### Table of minimum direct gaps for crystals that contain phosphorus

Calculations with B3LYP in VASP gave the minimum direct gaps of 7 crystals that contain phosphorus, which the table reports. Before these calculations, all structures had been relaxed with r2SCAN. The mean atomic mass is taken from the formula, not calculated.

```
crystal    structure  minimum direct gap (eV)  mean atomic mass (u)
Al3As2P         Imm2                      3.0                  43.6
CaCdPF        P4/nmm                      2.5                  50.6
Al6SbAsP4       C222                      2.4                  40.2
BaCdPF        P4/nmm                      2.3                  74.9
Ga6SbAsP4       C222                      1.9                  61.6
In6SbAsP4       C222                      1.0                  84.1
Al4As2PN         R3m                      0.9                  37.8
```

No consistent trend connects the mean atomic mass with the minimum direct gap here. In the series Al6SbAsP4 2.4 eV, Ga6SbAsP4 1.9 eV, In6SbAsP4 1.0 eV, one element moves down a group of the periodic table, and the minimum direct gap falls at every step. In the table, the minimum direct gap of Al3As2P (3.0 eV) is the largest, and that of Al4As2PN (0.9 eV) the smallest.